**Calculated density of states near the Fermi level and net spin moment per atom for films that contain nickel**

The table below lists the density of states near the Fermi level and net spin moment per atom of 8 films that contain nickel, all calculated with WC in FLEUR MaX-R8.1. We took the crystal structures as relaxed beforehand with PBE.

```
crystal          crystal structure                     film  DOS within 0.2 eV of the Fermi level (states/eV per atom)  net moment per atom (μB)
FeNi(101)                   P4/mmm                   12.3 Å                                                        0.8                     1.672
FeNi3(111)              Cu3Au type                   10.2 Å                                                        0.9                     1.232
AlCo2Ni2Pt(001)                  –  13 Å, Al at the surface                                                        1.2                     0.741
CoNiPt(001)                      –  13 Å, Pt at the surface                                                        1.3                     0.971
Co5Ni2(001)                      –  12 Å, Ni at the surface                                                        1.3                     1.396
Ni2CuIr(110)                  Pmmm                    8.5 Å                                                        1.5                     0.266
NiPdPt2(110)                  Pmmm                    8.9 Å                                                        1.7                     0.395
Ni2Pd7(110)                      –  12 Å, Ni at the surface                                                        1.8                     0.429
```

Crystals with a higher density of states near the Fermi level mostly have a smaller net spin moment per atom. Ni2Pd7(110) and Ni2CuIr(110) go against this. Although Ni2Pd7(110) has the higher density of states near the Fermi level of the two, 1.8 states/eV per atom against 1.5 states/eV per atom, its net spin moment per atom is larger, 0.429 μB against 0.266 μB. FeNi(101) has the largest net spin moment per atom here, 1.672 μB, while Ni2CuIr(110) has the smallest net spin moment per atom, 0.266 μB.